Results for point defects in crystals that contain silicon: distance to the site's neighbours and change in volume per atom

We calculated distance to the site's neighbours and change in volume per atom for 13 point defects in crystals that contain silicon. The runs used PET-OMat-S in UPET 0.3.1. Results are in the table.

```json
[
  {"crystal": "Si7Ge", "crystal structure": "Pm", "defect": "14.3% P", "mean distance to neighbours (Å)": 2.34, "change in volume (%)": -2.1},
  {"crystal": "Si3Ge", "crystal structure": "P2_1/m", "defect": "12.5% P", "mean distance to neighbours (Å)": 2.41, "change in volume (%)": -0.8},
  {"crystal": "Si4Ge3", "crystal structure": "Cm", "defect": "6.25% P", "mean distance to neighbours (Å)": 2.41, "change in volume (%)": -0.3},
  {"crystal": "Si3Ge4Sn", "crystal structure": "P3m1", "defect": "Sb-doped, cell of 32 atoms", "mean distance to neighbours (Å)": 2.65, "change in volume (%)": 0.4},
  {"crystal": "WSi2", "crystal structure": "I4/mmm", "defect": "10% Fe", "mean distance to neighbours (Å)": 2.62, "change in volume (%)": 0.4},
  {"crystal": "TaMnSi", "crystal structure": "P-62m", "defect": "As-doped, cell of 27 atoms", "mean distance to neighbours (Å)": 2.49, "change in volume (%)": 0.6},
  {"crystal": "Zr3Ti5Si8", "crystal structure": "Pm", "defect": "10% Ag", "mean distance to neighbours (Å)": 2.76, "change in volume (%)": 0.9},
  {"crystal": "Si5GeC6", "crystal structure": "P3m1", "defect": "B-doped, cell of 48 atoms", "mean distance to neighbours (Å)": 1.94, "change in volume (%)": 1.0},
  {"crystal": "CaIrSi3", "crystal structure": "I4mm", "defect": "As-doped, cell of 25 atoms", "mean distance to neighbours (Å)": 2.63, "change in volume (%)": 1.1},
  {"crystal": "CdCu2SiSe4", "crystal structure": "I-4", "defect": "Tl-doped, cell of 32 atoms", "mean distance to neighbours (Å)": 2.86, "change in volume (%)": 1.7},
  {"crystal": "WSiGe", "crystal structure": "I4mm", "defect": "Sn-doped, cell of 27 atoms", "mean distance to neighbours (Å)": 2.76, "change in volume (%)": 1.9},
  {"crystal": "Si2GeSn3N8", "crystal structure": "Imm2", "defect": "Bi-doped, cell of 28 atoms", "mean distance to neighbours (Å)": 2.22, "change in volume (%)": 1.9},
  {"crystal": "ZrSi5N8", "crystal structure": "I-4", "defect": "Bi-doped, cell of 28 atoms", "mean distance to neighbours (Å)": 2.25, "change in volume (%)": 4.4}
]
```

The change in volume per atom of Bi-doped ZrSi5N8 is the largest in the set (4.4 %). The change in volume per atom of Si7Ge with 14.3% P is the smallest (-2.1 %). Knowing the distance to the site's neighbours of a crystal in this table does not help predict its change in volume per atom.